Calculations with PBEsol in VASP provided the density of states near the Fermi level and volume per atom of the 9 crystals of space group I4mm listed here. Mean atomic masses are obtained from the chemical formula, not from the calculations.

| crystal | DOS within 0.2 eV of the Fermi level (states/eV per atom) | volume per atom (Å³) | mean atomic mass (u) |
|---|---|---|---|
| LuVHg | 0.99 | 20.4 | 142 |
| ZrTaCu | 0.94 | 16.9 | 112 |
| Cd5TeSe2S2 | 0.14 | 22.5 | 91 |
| HfTaNbSi3 | 0.61 | 17.2 | 89 |
| TiPbTeO2 | 0.28 | 17.3 | 83 |
| Hf2TiC2N | 0.23 | 11.3 | 74 |
| TiNbAl2Ru | 0.73 | 15.2 | 59 |
| Hf2Ti3CN4 | 0.36 | 10.4 | 57 |
| BaTiCuO4 | 0.09 | 12.5 | 45 |

The volume per atom ranges from 10.4 Å³ for Hf2Ti3CN4 to 22.5 Å³ for Cd5TeSe2S2. The volume per atom and the mean atomic mass tend to rise together: a larger volume per atom usually comes with a higher mean atomic mass. TiPbTeO2 and ZrTaCu run against this tendency. The volume per atom is 17.3 Å³ for TiPbTeO2 and 16.9 Å³ for ZrTaCu, but the mean atomic mass of TiPbTeO2, 83 u, is lower than that of ZrTaCu, 112 u. The 5 crystals that contain titanium have a mean volume per atom of 13.3 Å³. For the others, the mean is 19.2 Å³.